Volume per atom and density for a set of crystals of space group P4/nmm

Calculations with the unnamed code at the r2SCAN level have now been completed for 8 crystals of space group P4/nmm, and the table gives their volume per atom and density. The column of mean atomic masses follows from each formula and needs no calculation.

```
crystal  volume per atom (Å³)  density (g/cm³)  mean atomic mass (u)
In2Sb                   28.07            6.929                 117.1
BaMnGe                  27.93            5.250                  88.3
ZrSnTe                  24.58            7.601                 112.5
BaHCl                   23.35            4.120                  57.9
NaGeSe                  22.21            4.351                  58.2
CaHBr                   20.18            3.319                  40.3
ZrReH                   13.21           11.671                  92.8
NiSi                    11.33            6.357                  43.4
```

At 11.671 g/cm³, the density of ZrReH is the highest in the set, while CaHBr comes lowest with 3.319 g/cm³. Where the density is higher, the mean atomic mass is usually higher too. Against this trend, ZrReH has a higher density than In2Sb (11.671 g/cm³ and 6.929 g/cm³), but its mean atomic mass of 92.8 u is lower than the 117.1 u of In2Sb. Despite heavier atoms, In2Sb is less dense than ZrReH. Each atom of In2Sb occupies 28.07 Å³, each of ZrReH only 13.21 Å³, and with density being mean atomic mass over volume per atom, this explains the result.